Mean nearest-neighbour distance and density of crystals that contain titanium

For 9 crystals that contain titanium, we calculated the mean nearest-neighbour distance and density with PET-OMat-S in UPET 0.3.1, and the results are gathered in the table below. Unlike the other columns, the mean atomic mass needs no calculation of the crystal. The formula fixes it.

```
crystal       structure  mean atomic mass (u)  mean nearest-neighbour distance (Å)  density (g/cm³)
TiV3O8             Immm                 27.39                                1.933             4.37
Ti2Si3Sn2C3         R3m                 45.34                                2.150             4.79
Ti4Nb4Si5Ge3         Pm                 57.59                                2.608             5.97
Ti2NbN3            Pmmm                 38.44                                2.145             6.30
Ti2Al3Ru3         P-4m2                 59.99                                2.665             6.80
CaTiBePb2        P4/nmm                102.27                                2.797             7.15
SrTiBePb2        P4/nmm                111.78                                2.861             7.46
TiPbN2             R-3m                 70.77                                2.266             8.85
Hf2TiVMo8         P-4m2                101.95                                2.784             9.76
```

The highest density in the table belongs to Hf2TiVMo8 (9.76 g/cm³). The lowest density belongs to TiV3O8 (4.37 g/cm³). There is a general tendency for the density to be higher in crystals whose mean atomic mass is higher. Not every pair follows this. Although CaTiBePb2 has a higher mean atomic mass than TiPbN2 (102.27 u against 70.77 u), its density is lower (7.15 g/cm³ against 8.85 g/cm³). Comparing CaTiBePb2 with TiPbN2, we find the heavier atoms in CaTiBePb2, but also the larger volume per atom: 23.76 Å³, compared with 13.28 Å³. The extra volume more than compensates, and that alone makes CaTiBePb2 the less dense of the two. The mean atomic mass of CaTiBePb2 (102.27 u) is close to that of Hf2TiVMo8 (101.95 u). Their density, however, is quite different, 7.15 g/cm³ for CaTiBePb2 and 9.76 g/cm³ for Hf2TiVMo8. The mean density is 7.82 g/cm³ among the 3 crystals that contain lead and 6.33 g/cm³ among the rest.